Summary of lattice parameter c, mean nearest-neighbour distance and c-axis lattice thermal conductivity at 300 K for crystals of space group R-3

Calculated values of lattice parameter c, mean nearest-neighbour distance and c-axis lattice thermal conductivity at 300 K are given below for 12 crystals of space group R-3. All calculations used PET-OMat-S and were run in UPET.

```
crystal    c (Å)  mean nearest-neighbour distance (Å)  c-axis lattice thermal conductivity at 300 K (W/(m K))
CdSnO3    15.295                                2.119                                                    4.76
KTaO3     18.175                                2.097                                                    1.90
MgSnO3    14.281                                2.065                                                    9.10
CdGeO3    15.268                                1.980                                                    5.24
CdTiO3    15.116                                1.965                                                    4.24
MgGeO3    13.929                                1.920                                                   10.58
CsAlC2O6  20.410                                1.536                                                    1.53
RbAlC2O6  19.144                                1.519                                                    1.64
CaCdC2O6  16.917                                1.512                                                    2.67
KAlC2O6   18.168                                1.505                                                    1.81
CaZnC2O6  16.265                                1.492                                                    2.78
CaMgC2O6  16.169                                1.490                                                    5.48
```

- The data suggest that the lattice parameter c is generally smaller for crystals with a higher c-axis lattice thermal conductivity at 300 K.
- Compare CaMgC2O6 with CdTiO3: c-axis lattice thermal conductivity at 300 K 5.48 W/(m K) against 4.24 W/(m K), lattice parameter c 16.169 Å against 15.116 Å. Here the higher c-axis lattice thermal conductivity at 300 K comes with a larger lattice parameter c, contrary to the tendency.
- The series KAlC2O6 1.81 W/(m K), RbAlC2O6 1.64 W/(m K), CsAlC2O6 1.53 W/(m K) moves one element down its group, and the c-axis lattice thermal conductivity at 300 K falls throughout.
- Averaged over the 3 crystals that contain magnesium, the c-axis lattice thermal conductivity at 300 K is 8.39 W/(m K). For the others the mean is 2.95 W/(m K).